## Calculated mean nearest-neighbour distances of crystals that contain tin

The table below lists the mean nearest-neighbour distances of 8 crystals that contain tin, as calculated with rev-vdW-DF2 in VASP 6.6.1. The mean atomic mass is included for reference. It is obtained from the formula, not from the calculations.

| crystal | mean atomic mass (u) | mean nearest-neighbour distance (Å) |
|---|---|---|
| SnBi2Sb2Te7 (P3m1) | 139.4 | 3.098 |
| SnI4 (P-43m) | 125.3 | 2.715 |
| ZnSn2Se3 (I4/mmm) | 90.0 | 2.655 |
| NbSnSe2S2 (P3m1) | 72.3 | 2.583 |
| Ge3SnTeSeS2 (Pm) | 75.9 | 2.531 |
| ZnSnS2 (P-6m2) | 62.1 | 2.428 |
| CdSn7O8 (Cm) | 67.0 | 2.170 |
| PtSi2SnC2 (P3m1) | 65.7 | 2.030 |

Crystals with a higher mean atomic mass mostly have a larger mean nearest-neighbour distance as well. This does not hold for Ge3SnTeSeS2 and NbSnSe2S2. The mean atomic mass of Ge3SnTeSeS2 is higher (75.9 u against 72.3 u), but its mean nearest-neighbour distance is smaller (2.531 Å against 2.583 Å). The mean nearest-neighbour distance ranges from 2.030 Å for PtSi2SnC2 to 3.098 Å for SnBi2Sb2Te7.